Crystals of space group Pm-3m: density and volume per atom

Below are the density and volume per atom of 14 crystals of space group Pm-3m. The values are results of LDA calculations carried out with GPAW. The mean atomic mass given in the table is obtained from the formula, not from the calculations.

```
crystal  mean atomic mass (u)  density (g/cm³)  volume per atom (Å³)
Li4ClF3                    15             2.49                  10.0
Si                         28             2.97                  15.7
ScAl3N4                    23             4.22                   8.9
Sr3AsN                     70             4.69                  24.9
Sr3SbN                     80             5.04                  26.2
Sr3BiN                     97             6.02                  26.8
Sc3PbB                     71             6.13                  19.1
NbC                        52             6.56                  13.3
Sb                        122             7.24                  27.9
Sn                        119             7.31                  27.0
Pb4Se3S                   137             8.50                  26.8
GaNi3N                     52             8.57                  10.1
InNi3N                     61             9.40                  10.8
Bi                        209            10.64                  32.6
```

A larger volume per atom usually goes together with a higher mean atomic mass in this table. One exception is Si. Its volume per atom is larger than that of InNi3N (15.7 Å³ against 10.8 Å³), but its mean atomic mass, 28 u, is lower than that of InNi3N, 61 u. The 3 crystals that contain strontium have a mean volume per atom of 26.0 Å³. For the others, the mean is 18.4 Å³. Bi has the largest volume per atom (32.6 Å³) and ScAl3N4 the smallest (8.9 Å³). The volume per atom increases steadily along Sr3AsN 24.9 Å³, Sr3SbN 26.2 Å³, Sr3BiN 26.8 Å³, in which a single element is replaced by the heavier members of its group.

With LDA, volumes tend to come out slightly too small, so the calculated densities are slightly too high.